Calculated effective hole mass and density of crystals that contain phosphorus

For each of 13 crystals that contain phosphorus, the effective hole mass and density were calculated using PBE as implemented in VASP 6.6.1, and the results are collected in the following table. The densities reported here may be slightly low, as PBE usually yields volumes a little larger than measured.

| crystal | hole mass (mₑ) | density (g/cm³) |
|---|---|---|
| Li3PSeS3 (Aem2) | 1.255 | 2.28 |
| GaPSe4 (I-4) | 0.745 | 4.13 |
| Al2InP3 (P3m1) | 0.298 | 3.21 |
| B4SbP3 (P-43m) | 0.292 | 4.04 |
| AlGa4SbP4 (Cm) | 0.279 | 4.09 |
| AlGaBP3 (Pm) | 0.278 | 3.16 |
| Al3As2P (C222_1) | 0.267 | 3.21 |
| Al3SbAsP (Imm2) | 0.234 | 3.47 |
| AlGa2P2N (Imm2) | 0.207 | 3.92 |
| GaInP2 (P-4m2) | 0.145 | 4.35 |
| Al2Ga4Sb2AsP3 (Cm) | 0.144 | 4.27 |
| Ga2AsP (P3m1) | 0.138 | 4.58 |
| Al2In3As3P2 (R3m) | 0.102 | 4.40 |

- On the whole, the effective hole mass tends to be smaller where the density is higher.
- The trend does not hold for GaPSe4 and Al3As2P. The density is higher for GaPSe4 (4.13 g/cm³) than for Al3As2P (3.21 g/cm³), but the effective hole mass of GaPSe4, 0.745 mₑ, is larger than the 0.267 mₑ of Al3As2P.
- A similar density does not imply a similar effective hole mass: GaPSe4 and AlGa4SbP4 have a density of 4.13 g/cm³ and 4.09 g/cm³ respectively, whereas their effective hole masses are 0.745 mₑ and 0.279 mₑ.
- The density ranges from 2.28 g/cm³ for Li3PSeS3 to 4.58 g/cm³ for Ga2AsP.